This table covers 9 crystals that contain scandium. Its columns give the degree of spin polarisation near the Fermi level, maximum atomic spin moment and density of states near the Fermi level. The numbers come from r2SCAN calculations run in the unnamed code. The structures used here were not relaxed with the same method. They were relaxed beforehand with PBEsol. The mean atomic mass is not a calculated result. It follows directly from the chemical formula.

\begin{tabular}{lrrrr}
\hline
crystal & degree of spin polarisation (\%) & max. spin moment of an atom (μB) & DOS within 0.2 eV of the Fermi level (states/eV per atom) & mean atomic mass (u) \\
\hline
PrScZnAg (P4mm) & 43.48 & 2.3 & 1.056 & 89.78 \\
ScVSn2 (Pmn2\_1) & 35.59 & 1.8 & 0.409 & 83.33 \\
YScFe4 (F-43m) & 19.63 & 2.3 & 0.747 & 59.54 \\
ScFeBC (P4mm) & 40.39 & 1.9 & 0.439 & 30.91 \\
ScMnBC (P4mm) & 9.17 & 2.2 & 0.351 & 30.68 \\
ScTiO3 (R-3c) & 97.69 & 0.6 & 0.236 & 28.16 \\
Sc2AlFeO6 (Fm-3m) & 98.78 & 0.9 & 0.337 & 26.87 \\
ScCoH2 (Pmmm) & 20.38 & 0.7 & 0.433 & 26.48 \\
ScCrH2 (Pmmm) & 7.47 & 2.1 & 0.288 & 24.74 \\
\hline
\end{tabular}

The density of states near the Fermi level is highest for PrScZnAg. Its value is 1.056 states/eV per atom. The density of states near the Fermi level is lowest for ScTiO3. Its value is 0.236 states/eV per atom. A pattern appears when we sort by mean atomic mass. As the mean atomic mass becomes higher, the density of states near the Fermi level mostly becomes higher. Some crystals may break the pattern. The trend has exceptions, and ScVSn2 and ScFeBC are one example. ScVSn2 has a higher mean atomic mass than ScFeBC (83.33 u versus 30.91 u). Still, the density of states near the Fermi level of ScVSn2 is lower (0.409 states/eV per atom versus 0.439 states/eV per atom).